Table of change in volume per atom, distance to the site's neighbours and substitution energy for barium-doped crystals

We ran PET-MAD-S 1.6 calculations in UPET 0.3.1 for 17 barium-doped crystals. The table shows the resulting change in volume per atom, distance to the site's neighbours and substitution energy.

```json
[
  {"crystal": "CsRbPtI6", "crystal structure": "F-43m", "defect": "Ba-doped, cell of 36 atoms", "change in volume (%)": -1.1, "mean distance to neighbours (Å)": 3.89, "substitution energy (eV)": -2.409},
  {"crystal": "CaLi2", "crystal structure": "cubic Laves", "defect": "Ba-doped, cell of 24 atoms", "change in volume (%)": 3.1, "mean distance to neighbours (Å)": 3.80, "substitution energy (eV)": 0.155},
  {"crystal": "Rb2SnBr6", "crystal structure": "Fm-3m", "defect": "Ba-doped, cell of 36 atoms", "change in volume (%)": -0.6, "mean distance to neighbours (Å)": 3.66, "substitution energy (eV)": -2.314},
  {"crystal": "Cs2SeBr6", "crystal structure": "Fm-3m", "defect": "Ba-doped, cell of 36 atoms", "change in volume (%)": -2.5, "mean distance to neighbours (Å)": 3.66, "substitution energy (eV)": -2.310},
  {"crystal": "LiLaSb2", "crystal structure": "P4/nmm", "defect": "Ba-doped, cell of 32 atoms", "change in volume (%)": 1.8, "mean distance to neighbours (Å)": 3.55, "substitution energy (eV)": 0.832},
  {"crystal": "SrGa2", "crystal structure": "P6/mmm", "defect": "Ba-doped, cell of 24 atoms", "change in volume (%)": 1.7, "mean distance to neighbours (Å)": 3.49, "substitution energy (eV)": 0.157},
  {"crystal": "SrTe", "crystal structure": "rock salt", "defect": "Ba-doped, cell of 32 atoms", "change in volume (%)": 1.1, "mean distance to neighbours (Å)": 3.43, "substitution energy (eV)": -0.089},
  {"crystal": "LaIn3", "crystal structure": "Cu3Au type", "defect": "Ba-doped, cell of 32 atoms", "change in volume (%)": 2.0, "mean distance to neighbours (Å)": 3.42, "substitution energy (eV)": 1.194},
  {"crystal": "La2CuSi3", "crystal structure": "P-6m2", "defect": "Ba-doped, cell of 24 atoms", "change in volume (%)": 2.0, "mean distance to neighbours (Å)": 3.32, "substitution energy (eV)": 1.163},
  {"crystal": "CaAl2Ni3", "crystal structure": "P6/mmm", "defect": "Ba-doped, cell of 36 atoms", "change in volume (%)": 2.0, "mean distance to neighbours (Å)": 3.26, "substitution energy (eV)": 1.176},
  {"crystal": "SrGe2", "crystal structure": "CdI2 type", "defect": "Ba-doped, cell of 27 atoms", "change in volume (%)": 1.2, "mean distance to neighbours (Å)": 3.19, "substitution energy (eV)": -0.051},
  {"crystal": "KLaSiS4", "crystal structure": "P2_1/m", "defect": "Ba-doped, cell of 28 atoms", "change in volume (%)": 2.5, "mean distance to neighbours (Å)": 3.16, "substitution energy (eV)": 1.705},
  {"crystal": "LaP", "crystal structure": "rock salt", "defect": "Ba-doped, cell of 32 atoms", "change in volume (%)": 1.4, "mean distance to neighbours (Å)": 3.15, "substitution energy (eV)": 1.621},
  {"crystal": "K3Nb3B2O12", "crystal structure": "P31m", "defect": "Ba-doped, cell of 40 atoms", "change in volume (%)": -0.2, "mean distance to neighbours (Å)": 3.05, "substitution energy (eV)": -2.411},
  {"crystal": "LaBC", "crystal structure": "I4mm", "defect": "Ba-doped, cell of 24 atoms", "change in volume (%)": 2.8, "mean distance to neighbours (Å)": 3.02, "substitution energy (eV)": 1.976},
  {"crystal": "LaC2", "crystal structure": "I4/mmm", "defect": "Ba-doped, cell of 24 atoms", "change in volume (%)": 3.1, "mean distance to neighbours (Å)": 2.94, "substitution energy (eV)": 1.173},
  {"crystal": "SrTiO3", "crystal structure": "cubic perovskite", "defect": "Ba-doped, cell of 40 atoms", "change in volume (%)": 0.9, "mean distance to neighbours (Å)": 2.81, "substitution energy (eV)": 0.290}
]
```

Compare the change in volume per atom and substitution energy columns. Mostly, where the change in volume per atom is larger, the substitution energy is higher too. Compare Ba-doped CaLi2 (change in volume per atom 3.1 %, substitution energy 0.155 eV) with Ba-doped LaP (change in volume per atom 1.4 %, substitution energy 1.621 eV). Ba-doped CaLi2 has the larger change in volume per atom, yet the lower substitution energy. Take the 7 crystals that contain lanthanum. On average, their substitution energy is 1.381 eV. The other crystals average -0.781 eV. The substitution energy is highest for Ba-doped LaBC (1.976 eV) and lowest for Ba-doped K3Nb3B2O12 (-2.411 eV). Each defect is neutral. Its energy counts atoms that are exchanged with the pure elements.